Here we look at 6 crystals that contain silicon. The table shows their volume per atom, minimum direct gap and effective hole mass. We calculated these values with PBEsol, using VASP 6.6.1.

| crystal | structure | volume per atom (Å³) | minimum direct gap (eV) | hole mass (mₑ) |
|---|---|---|---|---|
| Si5Ge7 | Pm | 21.536 | 0.4 | 0.13 |
| Si5Ge | P2/m | 20.456 | 0.6 | 0.20 |
| CaCu2SiTe4 | I-42m | 28.765 | 1.2 | 0.48 |
| ZrSi4GeN8 | F-43m | 9.437 | 3.1 | 1.58 |
| HfSi3O8 | Cmmm | 8.970 | 3.3 | 1.64 |
| KGaSiO4 | P6_3 | 14.845 | 4.1 | 2.52 |

Which crystal has the largest volume per atom? The answer is CaCu2SiTe4, with 28.765 Å³. The smallest volume per atom is found for HfSi3O8, with 8.970 Å³. The volume per atom and the effective hole mass tend to move in opposite directions. Where the volume per atom is larger, the effective hole mass is usually smaller. A few crystals may not follow this. Take CaCu2SiTe4 and Si5Ge7 as a counterexample. Their volume per atom values are 28.765 Å³ and 21.536 Å³. Their effective hole mass values are 0.48 mₑ and 0.13 mₑ. So CaCu2SiTe4 has the larger volume per atom, but its effective hole mass is larger. One caution applies here. Some of these crystals exist only on paper. Calculations of this kind do not tell us whether all of them can be made.